**Computed density of states near the Fermi level and Fermi velocity of some crystals with the fluorite structure**

The table below lists the density of states near the Fermi level and Fermi velocity of 11 crystals with the fluorite structure, as calculated with LDA in FLEUR MaX-R8.1. All structures had first been relaxed with PBEsol, and the calculations were then done on them. The column for mean atomic mass is included for comparison. It is fixed by the formula rather than obtained from the calculations.

| crystal | DOS within 0.2 eV of the Fermi level (states/eV per atom) | mean atomic mass (u) | mean Fermi velocity (×10⁵ m/s) |
|---|---|---|---|
| VCl2 | 0.7 | 40.6 | 2.074 |
| PtGe2 | 0.4 | 113.4 | 7.362 |
| AuSb2 | 0.3 | 146.8 | 11.439 |
| VH2 | 0.5 | 17.7 | 3.559 |
| AuSn2 | 0.5 | 144.8 | 9.525 |
| MoSi2 | 0.8 | 50.7 | 4.416 |
| TiSi2 | 1.1 | 34.7 | 3.561 |
| VF2 | 0.7 | 29.6 | 1.901 |
| ScH2 | 0.2 | 15.7 | 5.539 |
| WSi2 | 0.8 | 80.0 | 4.740 |
| PdGe2 | 0.4 | 83.9 | 8.682 |

By and large, mean atomic mass and Fermi velocity rise together in this table, with a higher mean atomic mass usually meaning a higher Fermi velocity. The tendency has exceptions. One is VCl2, which has a higher mean atomic mass than ScH2 (40.6 u against 15.7 u) but a Fermi velocity of 2.074 ×10⁵ m/s, lower than the 5.539 ×10⁵ m/s of ScH2.

Among the crystals listed, 3 contain vanadium. Their Fermi velocity averages 2.511 ×10⁵ m/s, compared with 6.908 ×10⁵ m/s for the others. The highest Fermi velocity in the table belongs to AuSb2, at 11.439 ×10⁵ m/s, and the lowest to VF2, at 1.901 ×10⁵ m/s.